**Properties of crystals that contain scandium: band gaps**

Listed here are 10 crystals that contain scandium with their band gaps. The values were calculated with PBEsol, using FLEUR. The calculations start from structures relaxed beforehand with r2SCAN. Unlike the other columns, the mean atomic mass comes from the formula rather than from the calculations.

| crystal | band gap (eV) | mean atomic mass (u) |
|---|---|---|
| Ba3Sc2HfO9 (P-3m1) | 0.000 | 54.96 |
| Ba2ScSnO6 (Fm-3m) | 0.000 | 53.43 |
| YSc4In3N8 (Pm) | 0.904 | 45.33 |
| Sc6O (P-31m) | 0.000 | 40.82 |
| ScSbO4 (Cmmm) | 1.638 | 38.45 |
| Y2ScAlN4 (P2/m) | 0.192 | 38.22 |
| ScGaN2 (P4/mmm) | 0.000 | 35.67 |
| Sc3Al2InN6 (Cm) | 1.198 | 32.31 |
| Sc3AlN4 (P2_1/m) | 0.203 | 27.23 |
| ScAl3C3 (P6_3/mmc) | 0.000 | 23.13 |

Close agreement in mean atomic mass between ScSbO4 and Y2ScAlN4 (38.45 u against 38.22 u) is not matched in band gap, where the values are 1.638 eV and 0.192 eV. The values give no sign of a systematic link between the mean atomic mass and the band gap.